## Table of effective electron mass and energy above the bulk for sheets that contain selenium

Calculations with r2SCAN+D3(BJ) in GPAW were carried out for 12 sheets that contain selenium, and the resulting effective electron mass and energy above the bulk are collected in the table.

| crystal | form | electron mass (mₑ) | energy above the bulk (J/m²) |
|---|---|---|---|
| In4TeSeS2 | single layer | 0.228 | 0.230 |
| In4Se3S | 2 layers | 0.187 | 0.257 |
| GaSe | 3 layers | 0.362 | 0.260 |
| In2TeSe | 3 layers | 0.158 | 0.262 |
| GaIn3Se4 | 2 layers | 0.173 | 0.264 |
| GeSn2Se6 | 2 layers | 0.316 | 0.305 |
| HfSeS | single layer | 0.364 | 0.317 |
| Zr2HfSe6 | 2 layers | 0.409 | 0.356 |
| WMoSe3S | single layer | 0.434 | 0.434 |
| Mo4Se7S | single layer | 0.520 | 0.436 |
| W3SeS5 | single layer | 0.312 | 0.445 |
| W2TeSe2S | 2 layers | 0.434 | 0.488 |

A larger effective electron mass mostly goes together with a higher energy above the bulk in this table. A counterexample is given by In4TeSeS2 and In2TeSe. Although In4TeSeS2 has the larger effective electron mass (0.228 mₑ against 0.158 mₑ), a lower energy above the bulk is obtained for it (0.230 J/m² against 0.262 J/m²). This is also observed for HfSeS and W3SeS5. Here, HfSeS is found to have the larger effective electron mass of the two (0.364 mₑ, against 0.312 mₑ for W3SeS5), but an energy above the bulk of 0.317 J/m², which is lower than the 0.445 J/m² of W3SeS5. A mean energy above the bulk of 0.456 J/m² is obtained for the 3 crystals that contain tungsten, compared with 0.299 J/m² for the others. The highest energy above the bulk in the table is found for W2TeSe2S (0.488 J/m²), and the lowest energy above the bulk for In4TeSeS2 (0.230 J/m²). The energy above the bulk of GeSn2Se6 (0.305 J/m²) and that of W3SeS5 (0.445 J/m²) differ clearly, even though their effective electron mass is almost the same (0.316 mₑ and 0.312 mₑ).